Calculations with MACE-MPA-0 in MACE give the mean nearest-neighbour distance and density of 13 crystals that contain platinum. The table collects the results. The mean atomic mass in the table was not computed. It is fixed by the chemical formula.

| crystal | mean nearest-neighbour distance (Å) | mean atomic mass (u) | density (g/cm³) |
|---|---|---|---|
| MnCoPt2 (Pmmm) | 2.6819 | 126.01 | 14.8 |
| PtRu3 (R-3m) | 2.6841 | 124.57 | 14.4 |
| ErPt5 (P6/mmm) | 2.7490 | 190.44 | 17.3 |
| Zr3Pt (P6_3/mmc) | 2.9773 | 117.19 | 9.5 |
| ZrPtGe2 (Pmn2_1) | 2.5874 | 107.89 | 9.7 |
| Ti3Ta2CuPt4 (P4mm) | 2.7766 | 134.94 | 14.3 |
| Zr4PtSi3 (Pm) | 2.6045 | 80.53 | 7.3 |
| FeNi9PdPt (P4mm) | 2.5266 | 73.80 | 10.3 |
| Al2Pt (CdI2 type) | 2.6149 | 83.01 | 8.7 |
| PtIrRuW (Pmm2) | 2.7179 | 168.05 | 18.9 |
| Fe6CoPt5 (P4/mmm) | 2.6437 | 114.12 | 13.9 |
| MnPtBi (P4_2/mmc) | 2.7881 | 153.00 | 11.5 |
| Fe2Co2Ni2PdPt (R3m) | 2.5293 | 81.06 | 10.6 |

A trend is visible. Crystals with a larger mean nearest-neighbour distance mostly show a higher mean atomic mass. Zr3Pt is an exception. Its mean nearest-neighbour distance is larger than that of PtIrRuW (2.9773 Å against 2.7179 Å). Yet its mean atomic mass, 117.19 u, is lower than that of PtIrRuW, 168.05 u. The mean nearest-neighbour distance spans a range from 2.5266 Å for FeNi9PdPt to 2.9773 Å for Zr3Pt.